This table contains calculated values of mean nearest-neighbour distance, minimum direct gap and effective hole mass for 13 crystals of space group Cmcm. The calculations used r2SCAN and were carried out in VASP 6.6.1. The mean atomic mass is not a calculated result. It follows directly from the chemical formula.

```
crystal	mean atomic mass (u)	mean nearest-neighbour distance (Å)	minimum direct gap (eV)	hole mass (mₑ)
Ag2SiO3	48.64	1.81	1.30	1.20
InBr	97.36	2.99	1.63	0.32
BiCN2F	53.60	1.68	1.79	0.59
TlCu2Br3	95.20	2.61	2.21	1.34
CsAuSe	136.28	2.84	2.29	0.85
KAuSe	105.01	2.73	2.47	0.81
Li2CrO4	18.55	1.75	2.54	1.93
KAuS	89.38	2.62	2.64	0.91
CsLuCdSe3	109.53	2.83	2.67	0.52
MgTi2O5	25.00	1.89	3.30	1.08
BiPO4	50.66	1.68	4.63	0.72
CsNaCl2	56.70	2.91	5.49	1.54
K2SeOF4	31.14	2.08	5.68	6.44
```

On the whole, mean atomic mass follows mean nearest-neighbour distance. Entries with a larger mean nearest-neighbour distance mostly show a higher mean atomic mass. The tendency does not hold for MgTi2O5 compared with BiCN2F. Although the mean nearest-neighbour distance of MgTi2O5 is larger (1.89 Å against 1.68 Å), its mean atomic mass, 25.00 u, is lower than the 53.60 u of BiCN2F. These results do not establish that all listed crystals can be made, and some of them exist only on paper.